# Longitudinal speed of sound and Young's modulus for crystals that contain indium

Here we look at 17 crystals that contain indium. For each one, the table gives the longitudinal speed of sound and Young's modulus, calculated with MACE-MPA-0 using MACE 0.3.16.

```
crystal                longitudinal speed of sound (km/s)  Young's modulus (GPa)
GaIn2Sb3 (Pm)                                       3.587                     51
Al2In2Sb3As (Cmm2)                                  3.986                     56
AlIn2Sb2P (I-4m2)                                   4.114                     59
Ga2In2SbP3 (Cmm2)                                   4.636                     75
In2Co3Cu3Ag3Pd (P3m1)                               3.898                     77
AlGaIn2P4 (P-42m)                                   5.773                     99
Eu2Al3In (R-3m)                                     4.193                     99
GaInBi2O6 (R3)                                      4.783                    113
In2PO5 (P-1)                                        5.242                    115
InRh (CsCl type)                                    4.385                    126
ScGaInN3 (Cm)                                       5.907                    133
InFe5 (Cmmm)                                        5.413                    175
YAl6InO12 (P1)                                      7.725                    181
ZrInN2 (P4/mmm)                                     5.950                    189
InAlN2 (P-4m2)                                      6.830                    191
YSc3In2N6 (Pmmm)                                    7.511                    288
LuInN2 (P4/mmm)                                     5.840                    304
```

Of all the crystals in the table, LuInN2 has the highest Young's modulus, 304 GPa, and GaIn2Sb3 has the lowest, 51 GPa. As a general tendency, the Young's modulus is higher where the longitudinal speed of sound is higher.

The trend is not followed by YAl6InO12 and LuInN2. The longitudinal speed of sound of YAl6InO12 is higher (7.725 km/s, against 5.840 km/s for LuInN2), while the Young's modulus of YAl6InO12, at 181 GPa, is lower than the 304 GPa of LuInN2. A similar longitudinal speed of sound does not mean a similar Young's modulus: AlGaIn2P4 and LuInN2 have 5.773 km/s and 5.840 km/s, but 99 GPa and 304 GPa. Averaged over the 5 crystals that contain nitrogen, the Young's modulus is 221 GPa. Over all the others, it is 102 GPa.